**Exercise: mean nearest-neighbour distance and formation energy for crystals that contain tungsten**

We look at 10 crystals that contain tungsten. The table gives their mean nearest-neighbour distance and formation energy. The values were calculated in VASP 6.6.1 with PBEsol.

```json
[
  {"crystal": "WGeO5 (Pmm2)", "mean nearest-neighbour distance (Å)": 1.8341, "formation energy (eV/atom)": -1.74},
  {"crystal": "InAgW2O8 (P2/c)", "mean nearest-neighbour distance (Å)": 1.9094, "formation energy (eV/atom)": -1.84},
  {"crystal": "ZrHfWMoO8 (P2)", "mean nearest-neighbour distance (Å)": 2.0004, "formation energy (eV/atom)": -2.59},
  {"crystal": "Li2WPbO6 (P4/m)", "mean nearest-neighbour distance (Å)": 2.0204, "formation energy (eV/atom)": -1.68},
  {"crystal": "ZrRuWN3 (P-6)", "mean nearest-neighbour distance (Å)": 2.1067, "formation energy (eV/atom)": -0.36},
  {"crystal": "Ta2NbW2C5 (C2/m)", "mean nearest-neighbour distance (Å)": 2.1766, "formation energy (eV/atom)": -0.33},
  {"crystal": "TaWN2 (P-3m1)", "mean nearest-neighbour distance (Å)": 2.1933, "formation energy (eV/atom)": -0.77},
  {"crystal": "WMoSbAsP2 (Cm)", "mean nearest-neighbour distance (Å)": 2.4169, "formation energy (eV/atom)": -0.19},
  {"crystal": "Co2CuW (P3m1)", "mean nearest-neighbour distance (Å)": 2.4799, "formation energy (eV/atom)": 0.29},
  {"crystal": "NbW3Si8 (Cmmm)", "mean nearest-neighbour distance (Å)": 2.6165, "formation energy (eV/atom)": -0.48}
]
```

Of all the crystals, Co2CuW has the highest formation energy. It is 0.29 eV/atom. At the other end stands ZrHfWMoO8, with -2.59 eV/atom. As a rule, the mean nearest-neighbour distance is larger in the crystals whose formation energy is higher. The rule is not strict. The trend has exceptions. One is WGeO5. Its formation energy is -1.74 eV/atom, above the -2.59 eV/atom of ZrHfWMoO8. But its mean nearest-neighbour distance, 1.8341 Å, is smaller than the 2.0004 Å of ZrHfWMoO8. The mean formation energy is -1.96 eV/atom for the 4 crystals that contain oxygen. For the others it is -0.31 eV/atom.